### Maximum shift of a host atom, density of states near the Fermi level and outward shift of the neighbours for a set of lithium vacancies

The table lists maximum shift of a host atom, density of states near the Fermi level and outward shift of the neighbours for 15 lithium vacancies, calculated with r2SCAN in VASP 6.6.1.

```
crystal	crystal structure	defect	max. shift of a host atom (Å)	DOS within 0.4 eV of the Fermi level (states/eV per atom)	mean outward shift of neighbours (Å)
Ba3LiN	P6_3/mmc	Li vacancy, cell of 29 atoms	0.088	0.8	0.01
LiCoAs	P4/nmm	Li vacancy, cell of 23 atoms	0.095	0.6	0.00
LiPb	CsCl type	Li vacancy, cell of 31 atoms	0.089	0.3	-0.09
Li5Tl2	R-3m	Li vacancy (site 1 of 3), cell of 27 atoms	0.147	0.3	-0.03
LiMg2Pt	Heusler	Li vacancy, cell of 31 atoms	0.101	0.3	-0.10
Li2InAg	F-43m	Li vacancy (next to 4 In and 4 Li), cell of 31 atoms	0.157	0.3	-0.12
Li3Pb	Fm-3m	Li vacancy (next to 4 Li and 4 Pb), cell of 31 atoms	0.214	0.3	-0.13
Li2AlAg	F-43m	Li vacancy (next to 4 Ag and 4 Li), cell of 31 atoms	0.228	0.3	-0.12
LiHg	CsCl type	Li vacancy, cell of 31 atoms	0.076	0.3	-0.08
Li2CdPd	Heusler	Li vacancy, cell of 31 atoms	0.447	0.3	-0.20
Li2CdGe	Heusler	Li vacancy, cell of 31 atoms	0.445	0.3	-0.23
Li2AuGe	F-43m	Li vacancy (next to 4 Au and 4 Li), cell of 31 atoms	0.491	0.3	-0.24
LiMgSb	half-Heusler	Li vacancy, cell of 23 atoms	0.534	0.2	-0.23
LiIn2Pt	Heusler	Li vacancy, cell of 31 atoms	0.090	0.2	-0.09
Li5Sn2	R-3m	Li vacancy (next to 4 Li and 4 Sn), cell of 27 atoms	0.417	0.2	-0.20
```

Of all entries, the Li vacancy in Ba3LiN shows the largest outward shift of the neighbours (0.01 Å) and the Li vacancy in Li2AuGe the smallest (-0.24 Å). Where the maximum shift of a host atom is larger, the outward shift of the neighbours is usually smaller. Compared with the Li vacancy in LiPb, the Li vacancy in Li5Tl2 has a larger maximum shift of a host atom (0.147 Å against 0.089 Å) but a larger outward shift of the neighbours (-0.03 Å against -0.09 Å), contrary to the tendency.